Listed here are 14 films with (100) faces that contain sulfur together with their electron affinity, ionisation energy and mean nearest-neighbour distance. The values were computed with PBEsol in the unnamed plane-wave code.

```
crystal              crystal structure                   film  electron affinity (eV)  ionisation energy (eV)  mean nearest-neighbour distance (Å)
CaSO4(100)                        Cmcm                  3.5 Å                     2.0                   7.154                               1.6318
Ba6Sn3Pb3S4O14(100)                  –  9 Å, S at the surface                     6.4                   6.496                               2.2346
SrAlGaS4(100)                   P4/nbm                 11.0 Å                     3.7                   6.388                               2.3772
Mg2AlAgS4(100)                   I-42m                 14.2 Å                     4.7                   6.301                               2.3066
AlAgHg2S4(100)                   I-42m                  8.6 Å                     4.7                   6.260                               2.3142
ZrSO(100)                       P4/nmm                 10.7 Å                     4.4                   5.870                               2.2902
GaAg2BS4(100)                      I-4                  5.5 Å                     4.1                   5.434                               2.0859
Sc2SeS2(100)                     I-4m2                  5.7 Å                     5.3                   5.332                               2.4253
Ag2SnSeS2(100)                  Cmc2_1                 18.3 Å                     4.7                   5.243                               2.4366
Cu2GeSe2S(100)                  Cmc2_1                  5.8 Å                     4.5                   5.099                               2.2691
In2CuAgS4(100)                     I-4                  8.4 Å                     4.3                   5.065                               2.3170
Mg2InCuS4(100)                   I-42m                  8.4 Å                     3.9                   5.050                               2.3637
KAgSb2S4(100)                       C2                  6.8 Å                     3.3                   4.806                               2.5163
KAuS(100)                         Cmcm                  6.3 Å                     2.6                   4.643                               2.5784
```

Of all entries, CaSO4(100) has the highest ionisation energy (7.154 eV) and KAuS(100) the lowest (4.643 eV). As a tendency, the crystals whose mean nearest-neighbour distance is larger show a lower ionisation energy. Against the tendency, SrAlGaS4(100) shows a larger mean nearest-neighbour distance than Cu2GeSe2S(100) (2.3772 Å against 2.2691 Å) together with a higher ionisation energy (6.388 eV against 5.099 eV). A mean ionisation energy of 6.507 eV is found for the 3 crystals that contain oxygen, and one of 5.420 eV for the others.